Listed are 16 point defects in crystals that contain zirconium together with their change in volume per atom and density of states near the Fermi level. The values were calculated in Quantum ESPRESSO with PBEsol.

```
crystal    crystal structure                                                              defect  change in volume (%)  DOS within 0.4 eV of the Fermi level (states/eV per atom)
ZrV2             cubic Laves                                          Sc-doped, cell of 24 atoms                   0.1                                                       1.90
Zr4Pd2O                Fd-3m                                           C-doped, cell of 28 atoms                   0.4                                                       0.92
Zr2N                P4_2/mnm                                           P-doped, cell of 24 atoms                   4.2                                                       0.49
ZrTiInC                P-6m2                                                               25% V                  -1.4                                                       0.42
ZrCuSi2               P4/nmm                                          In-doped, cell of 32 atoms                   1.6                                                       0.39
ZrTi2N3                P-3m1                                                            11.1% Nb                  -0.5                                                       0.39
ZrNbCN                P4/mmm  P-doped, +3.6% biaxial strain in the (001) plane, cell of 32 atoms                   1.6                                                       0.37
ZrTiSi2               Pmc2_1                                                              25% Hf                  -0.4                                                       0.37
ZrTiRuN3                P3m1                                                             16.7% S                  11.4                                                       0.35
Zr2Hf3N5                C2/m                                                               10% O                   0.1                                                       0.31
Zr2SeC                  R-3m                                          Pb-doped, cell of 28 atoms                   2.3                                                       0.30
ZrN                rock salt                                                               25% B                   4.4                                                       0.29
ZrTiN2                 P-6m2                                          Hf-doped, cell of 36 atoms                  -0.2                                                       0.29
Zr3CN2                  C2/m                                           O-doped, cell of 24 atoms                   0.0                                                       0.29
ZrAl3                 I4/mmm                                                            16.7% Ga                  -0.6                                                       0.27
Zr2Hf2C3N               R-3m                                           B-doped, cell of 32 atoms                   0.6                                                       0.16
```

No consistent relation between the change in volume per atom and the density of states near the Fermi level can be seen in these data. The density of states near the Fermi level ranges from 0.16 states/eV per atom for B-doped Zr2Hf2C3N to 1.90 states/eV per atom for Sc-doped ZrV2.